Listed are 8 crystals that contain magnesium with their effective hole mass and band gap, as calculated with LDA in SIESTA.

| crystal | hole mass (mₑ) | band gap (eV) |
|---|---|---|
| MgCdF4 (P4/mmm) | 2.0 | 3.835 |
| Mg3H3N (Pm-3m) | 1.4 | 3.339 |
| Mg2ZnC3N6 (C2/m) | 0.9 | 2.750 |
| MgZnSe2 (Pmc2_1) | 0.4 | 1.952 |
| Mg5TeSe4 (I4/m) | 0.3 | 1.421 |
| CaMgSe2 (P4/mmm) | 0.3 | 1.266 |
| MgMnTeSe (Pmm2) | 0.4 | 0.358 |
| MgHgTeSe (R3m) | 0.1 | 0.338 |

In most cases, the effective hole mass increases as the band gap does. Mg5TeSe4 departs from this. Its band gap is larger than that of MgMnTeSe (1.421 eV against 0.358 eV), yet its effective hole mass is smaller (0.3 mₑ against 0.4 mₑ).

Of the crystals listed, 5 contain selenium. Their mean band gap is 1.067 eV, compared with 3.308 eV for the others. The band gap is largest for MgCdF4, at 3.835 eV, and smallest for MgHgTeSe, at 0.338 eV.